Calculated minimum direct gap and formation energy of crystals that contain silicon

This table collects the calculated minimum direct gap and formation energy of 16 crystals that contain silicon. VASP 6.6.1 serves for all calculations, which use r2SCAN.

| crystal | structure | minimum direct gap (eV) | formation energy (eV/atom) |
|---|---|---|---|
| Si14GePb | P-42m | 0.168 | 0.0965 |
| ZnAg2SiTe4 | I-4 | 1.060 | -0.2334 |
| TiSi7C8 | P3m1 | 1.401 | -0.3192 |
| ZnSiAsP | Cc | 1.431 | -0.3378 |
| Ru4SiGe3 | R3 | 0.306 | -0.3566 |
| ZnCuAgSiS4 | I-4 | 1.556 | -0.6233 |
| SnSiO4 | Pmn2_1 | 2.851 | -2.2562 |
| HfSiGePbO8 | P-1 | 1.761 | -2.2674 |
| SiGeO4 | Cc | 5.353 | -2.3868 |
| Si3SnO8 | Pmmm | 3.997 | -2.4842 |
| ZrSiO4 | R-3m | 1.931 | -2.6459 |
| HfSi2GeO8 | P2 | 4.501 | -2.7222 |
| Ca2SiO4 | P6_3mc | 3.871 | -3.1173 |
| HfSiO4 | I4_1md | 3.960 | -3.2307 |
| HfSiO4 | Pmma | 4.847 | -3.2543 |
| Zr2HfSiO8 | Pm | 3.349 | -3.4482 |

Of all entries, SiGeO4 shows the largest minimum direct gap, at 5.353 eV, while Si14GePb shows the smallest minimum direct gap, at 0.168 eV. The formation energy and the minimum direct gap run in opposite directions: where the formation energy is higher, the minimum direct gap is usually smaller. SiGeO4 and Zr2HfSiO8 illustrate a departure: the formation energy is -2.3868 eV/atom for SiGeO4 and -3.4482 eV/atom for Zr2HfSiO8, but the minimum direct gap of SiGeO4 (5.353 eV) is larger than that of Zr2HfSiO8 (3.349 eV). For the 10 entries that contain oxygen, the average minimum direct gap comes to 3.642 eV, while the remaining entries average 0.987 eV.